# Formation energy and mean nearest-neighbour distance of crystals of space group R3m, calculated values

Calculated formation energy and mean nearest-neighbour distance of 8 crystals of space group R3m are collected in the table. All values were obtained with WC in SIESTA 5.4.2.

```
crystal	formation energy (eV/atom)	mean nearest-neighbour distance (Å)
MgSnTeSe	-0.72	2.9184
In2SbAs	-0.11	2.7033
Ga2In2SbAs3	-0.17	2.5629
SiGe2Sn	0.08	2.4801
Al7Sb2As2P3	-0.38	2.4491
GePb2C	1.04	2.4415
Zr2Nb2RuN5	-1.39	2.1931
Ge2SiN4	-0.55	1.8819
```

The mean nearest-neighbour distance is largest for MgSnTeSe (2.9184 Å) and smallest for Ge2SiN4 (1.8819 Å). Across these crystals, the mean nearest-neighbour distance does not follow the formation energy in any clear way.